Calculations with PBEsol in GPAW were carried out for 13 crystals that contain iron. The table lists the resulting maximum atomic spin moment and formation energy. The mean atomic mass listed was obtained from the formula of each crystal.

```
crystal      structure  max. spin moment of an atom (μB)  formation energy (eV/atom)  mean atomic mass (u)
NbFeO4           I-4m2                               3.7                     -2.0908                    35
Sr3MgFe2O6      P4/mmm                               2.9                     -2.1426                    41
FeCoSi2           P2_1                               0.7                     -0.6551                    43
LiFeAs          P4/nmm                               0.3                     -0.4575                    46
MnFeCo2P2       Pmn2_1                               2.5                     -0.6604                    48
LaFeO3           P-3m1                               3.9                     -2.0256                    49
Fe3Co2Ni7         Amm2                               2.7                     -0.0677                    58
Fe7CoNi5Pd        P4mm                               2.6                     -0.0191                    61
YFeNi4           P-6m2                               2.5                     -0.2420                    63
Fe6Co4NiPt        C2/m                               2.6                      0.0098                    69
MnFe5Co2Pt2     P4/mmm                               2.7                     -0.0221                    84
Fe6CoPt5        P4/mmm                               2.8                     -0.1542                   114
InFe3Ir4          Pmmm                               3.0                      0.1293                   131
```

In most cases, the crystals with the higher formation energy also showed the higher mean atomic mass. Fe7CoNi5Pd and Fe6CoPt5 went against this trend. Fe7CoNi5Pd had the higher formation energy of the two (-0.0191 eV/atom against -0.1542 eV/atom), yet its mean atomic mass was lower: 61 u against 114 u.